### Mean nearest-neighbour distance and ionisation energy for a set of films with (100) faces

Shown below are 9 films with (100) faces with their mean nearest-neighbour distance and ionisation energy. All values were calculated with PBE using the unnamed code.

| crystal | crystal structure | film | mean nearest-neighbour distance (Å) | ionisation energy (eV) |
|---|---|---|---|---|
| SnO2(100) | P4_2/nmc | 7.2 Å | 2.08 | 6.722 |
| AuPS4(100) | I-4 | 9.8 Å | 2.12 | 5.885 |
| Sc3Al2N5(100) | C2/m | 13.9 Å | 2.04 | 4.501 |
| HfO2(100) | P4_2/nmc | 7.2 Å | 2.02 | 5.936 |
| Sr2NiWO6(100) | I4/m | 11.2 Å | 2.00 | 4.798 |
| Si2GeC(100) | Pmn2_1 | 6.7 Å | 1.99 | 4.961 |
| Sr4PdPb(100) | Pmn2_1 | 8.0 Å | 3.08 | 2.695 |
| SrTiO3(100) | I4/mcm | 5.6 Å | 1.97 | 5.440 |
| HfWO4(100) | P-1 | 10.0 Å | 2.02 | 3.511 |

The ionisation energy does not follow the mean nearest-neighbour distance in any clear way for these crystals. SnO2(100) and Sc3Al2N5(100) have nearly the same mean nearest-neighbour distance (2.08 Å and 2.04 Å) but clearly different values of the ionisation energy: 6.722 eV and 4.501 eV. Of the crystals in the table, SnO2(100) has the highest ionisation energy at 6.722 eV, and Sr4PdPb(100) has the lowest, at 2.695 eV.